Calculated density of states near the Fermi level and Fermi velocity of crystals of three elements

Calculations with r2SCAN in VASP gave the density of states near the Fermi level and Fermi velocity of 9 crystals of three elements, which the table reports. The crystal structures were relaxed beforehand with PBE. The mean atomic mass is taken from the formula, not calculated.

```
crystal           DOS within 0.2 eV of the Fermi level (states/eV per atom)  mean atomic mass (u)  mean Fermi velocity (×10⁵ m/s)
GaCuTe2 (R-3m)                                                         0.58                    97                            6.94
MgRuP2 (R3m)                                                           0.84                    47                            3.44
AlInNi2 (P4/mmm)                                                       0.43                    65                            7.19
TlCdAg2 (Pmm2)                                                         0.29                   133                           10.51
NiPt2Ru (P4/mmm)                                                       1.07                   137                            2.70
CoNiCu (P3m1)                                                          0.88                    60                            3.49
CoNiW2 (Pmmm)                                                          0.70                   121                            3.82
ScTaH2 (Pmmm)                                                          0.30                    57                            3.94
FeNiAu2 (P4/mmm)                                                       0.60                   127                            4.44
```

The density of states near the Fermi level is highest for NiPt2Ru, at 1.07 states/eV per atom, and lowest for TlCdAg2, at 0.29 states/eV per atom. In most cases, a higher density of states near the Fermi level goes with a lower Fermi velocity. The tendency does not hold for GaCuTe2 compared with ScTaH2. Although the density of states near the Fermi level of GaCuTe2 is higher, at 0.58 states/eV per atom against 0.30 states/eV per atom, its Fermi velocity of 6.94 ×10⁵ m/s is higher than the 3.94 ×10⁵ m/s of ScTaH2. The 5 crystals that contain nickel have a mean density of states near the Fermi level of 0.74 states/eV per atom, the others a mean of 0.50 states/eV per atom.